For 10 crystals that contain indium, the volume per atom, bulk modulus and shear modulus come from calculations with PET-OMat-S in UPET. The table collects them.

| crystal | structure | volume per atom (Å³) | bulk modulus (GPa) | shear modulus (GPa) |
|---|---|---|---|---|
| In2Pt10AsP | Pmmm | 16.5 | 190.5 | 57.0 |
| In2MoO6 | P-31m | 12.2 | 175.5 | 85.0 |
| Sc2AlIn3N6 | P2/m | 11.8 | 174.8 | 103.1 |
| Al2GaIn2N5 | C2 | 12.8 | 153.8 | 86.9 |
| ScAl2GaIn2N6 | Cm | 13.2 | 149.2 | 69.5 |
| AlGa2In3N6 | Cm | 13.6 | 142.2 | 77.1 |
| ThIn4C4 | I4/m | 16.6 | 110.1 | 40.7 |
| Al3In2As3P2 | R3m | 24.6 | 63.2 | 34.5 |
| AlIn7P8 | P-42m | 25.6 | 61.3 | 32.9 |
| LuMgZn3In3 | P-4m2 | 20.8 | 49.2 | 16.8 |

Crystals with a larger volume per atom mostly have a lower shear modulus. Al2GaIn2N5 and In2MoO6 go against this. Al2GaIn2N5 has a larger volume per atom (12.8 Å³ against 12.2 Å³), yet its shear modulus is higher (86.9 GPa against 85.0 GPa). At the top of the range in volume per atom is AlIn7P8, with 25.6 Å³. At the bottom is Sc2AlIn3N6, with 11.8 Å³. The 3 crystals that contain phosphorus have a mean volume per atom of 22.2 Å³. The others have a mean of 14.4 Å³.